The change in volume per atom and maximum atomic spin moment of point defects in crystals that contain beryllium from calculation

Using the unnamed code and PBEsol, we determined the change in volume per atom and maximum atomic spin moment of 9 point defects in crystals that contain beryllium. The table summarizes these results.

| crystal | crystal structure | defect | change in volume (%) | max. spin moment of an atom (μB) |
|---|---|---|---|---|
| BeO | wurtzite | 4.17% P | 4.53 | 0.286 |
| CsBe2BO3F2 | R32 | Cl-doped, cell of 36 atoms | 3.72 | 0.110 |
| BeAg2SiS4 | I-4 | Sb-doped, cell of 40 atoms | 2.61 | 0.111 |
| BeAg2SnSe4 | I-4 | Cl-doped, cell of 32 atoms | 0.72 | 0.156 |
| BeSe | zinc blende | Ge-doped, cell of 54 atoms | 0.26 | 0.419 |
| MgBe4Se4S | Imm2 | P-doped, cell of 50 atoms | 0.23 | 0.217 |
| BeTe | zinc blende | Sn-doped, cell of 54 atoms | 0.05 | 0.302 |
| TiBe3 | R-3m | 11.1% V | -1.06 | 0.603 |
| BeAg2SnS4 | I-4 | V-doped, cell of 32 atoms | -2.28 | 0.925 |

The extremes of the maximum atomic spin moment were 0.925 μB for V-doped BeAg2SnS4 and 0.110 μB for Cl-doped CsBe2BO3F2. Crystals with a larger maximum atomic spin moment mostly showed a smaller change in volume per atom. The tendency did not hold for BeO with 4.17% P compared with Sb-doped BeAg2SiS4: with a larger maximum atomic spin moment (0.286 μB against 0.111 μB), BeO with 4.17% P had a larger change in volume per atom, 4.53 % against 2.61 %.